Calculations with PBEsol in ABINIT 10.8.3 gave the maximum gap near the Fermi level and substitution energy of 8 point defects in crystals that contain niobium, which are listed in the table.

| crystal | crystal structure | defect | max. gap near the Fermi level (eV) | substitution energy (eV) |
|---|---|---|---|---|
| NbNO | P2_1/c | Cl-doped, cell of 24 atoms | 1.521 | 4.362 |
| LuNbSi2O8 | I-4m2 | Ga-doped, cell of 36 atoms | 2.816 | 5.784 |
| TaNbO5 | Pmc2_1 | Cl-doped, cell of 28 atoms | 1.960 | 2.811 |
| K2NbSbO6 | P4/mmm | Hf-doped, cell of 40 atoms | 0.644 | −0.097 |
| YNbO4 | P2/c | Ca-doped, cell of 24 atoms | 3.524 | 4.080 |
| Na2Nb4O11 | C2/m | Cu-doped, cell of 34 atoms | 1.263 | 3.267 |
| LiNbS3 | R-3 | Zn-doped, cell of 30 atoms | 0.587 | 1.245 |
| Li2TaNbO6 | R3 | Hg-doped, cell of 40 atoms | 2.858 | 5.601 |

- Of all entries, Ga-doped LuNbSi2O8 gave the highest substitution energy (5.784 eV) and Hf-doped K2NbSbO6 the lowest (−0.097 eV).
- A larger maximum gap near the Fermi level tended to go with a higher substitution energy.
- Ca-doped YNbO4 (maximum gap near the Fermi level 3.524 eV, substitution energy 4.080 eV) and Ga-doped LuNbSi2O8 (maximum gap near the Fermi level 2.816 eV, substitution energy 5.784 eV) did not fit: the crystal with the larger maximum gap near the Fermi level had the lower substitution energy.

All defects were treated as neutral. Defect energies were computed for atoms exchanged with the pure elements.